Below are 10 crystals that contain strontium. Their net spin moment per atom, longitudinal speed of sound and volume per atom come from calculations with PBEsol, run in the unnamed code. The mean atomic mass follows from the formula alone. No calculation of the crystal is needed for it. It is worth remembering that some of these crystals exist only on paper. Calculations of this kind cannot show whether all of them can be made.

```json
[
  {"crystal": "Sr2LaRuO6", "structure": "R-3", "net moment per atom (μB)": 0.3, "longitudinal speed of sound (km/s)": 5.57, "mean atomic mass (u)": 51.1, "volume per atom (Å³)": 14.506},
  {"crystal": "Sr2TiRuO6", "structure": "Fm-3m", "net moment per atom (μB)": 0.2, "longitudinal speed of sound (km/s)": 7.42, "mean atomic mass (u)": 42.0, "volume per atom (Å³)": 11.822},
  {"crystal": "SrCoGe2O6", "structure": "C2/c", "net moment per atom (μB)": 0.3, "longitudinal speed of sound (km/s)": 5.63, "mean atomic mass (u)": 38.8, "volume per atom (Å³)": 12.370},
  {"crystal": "Sr3ZrTiRuO9", "structure": "P3m1", "net moment per atom (μB)": 0.1, "longitudinal speed of sound (km/s)": 7.34, "mean atomic mass (u)": 43.1, "volume per atom (Å³)": 12.521},
  {"crystal": "Sr2MnPbO6", "structure": "P-3m1", "net moment per atom (μB)": 0.3, "longitudinal speed of sound (km/s)": 4.13, "mean atomic mass (u)": 53.3, "volume per atom (Å³)": 14.718},
  {"crystal": "Sr3VO4", "structure": "Pm-3m", "net moment per atom (μB)": 0.0, "longitudinal speed of sound (km/s)": 6.12, "mean atomic mass (u)": 47.2, "volume per atom (Å³)": 15.036},
  {"crystal": "Sr2MnInO5F", "structure": "Pmmm", "net moment per atom (μB)": 0.3, "longitudinal speed of sound (km/s)": 6.36, "mean atomic mass (u)": 44.4, "volume per atom (Å³)": 12.760},
  {"crystal": "Sr2MnO3", "structure": "Immm", "net moment per atom (μB)": 0.5, "longitudinal speed of sound (km/s)": 5.91, "mean atomic mass (u)": 46.4, "volume per atom (Å³)": 14.227},
  {"crystal": "Sr4MnCuO6", "structure": "C2/m", "net moment per atom (μB)": 0.3, "longitudinal speed of sound (km/s)": 5.42, "mean atomic mass (u)": 47.1, "volume per atom (Å³)": 14.340},
  {"crystal": "Sr3Zr2RuO9", "structure": "P-3m1", "net moment per atom (μB)": 0.1, "longitudinal speed of sound (km/s)": 7.11, "mean atomic mass (u)": 46.0, "volume per atom (Å³)": 13.274}
]
```

- For most crystals here, the longitudinal speed of sound and the mean atomic mass change in opposite directions. A higher longitudinal speed of sound usually comes with a lower mean atomic mass.
- The tendency does not hold everywhere. Take Sr3Zr2RuO9 and SrCoGe2O6. The longitudinal speed of sound of Sr3Zr2RuO9 is 7.11 km/s and that of SrCoGe2O6 is 5.63 km/s, so Sr3Zr2RuO9 has the higher longitudinal speed of sound. Even so, the mean atomic mass of Sr3Zr2RuO9 is higher than that of SrCoGe2O6, 46.0 u compared with 38.8 u.
- The longitudinal speed of sound alone does not fix the mean atomic mass. Sr2LaRuO6 and SrCoGe2O6 have a similar longitudinal speed of sound, 5.57 km/s and 5.63 km/s, and still a clearly different mean atomic mass, 51.1 u and 38.8 u.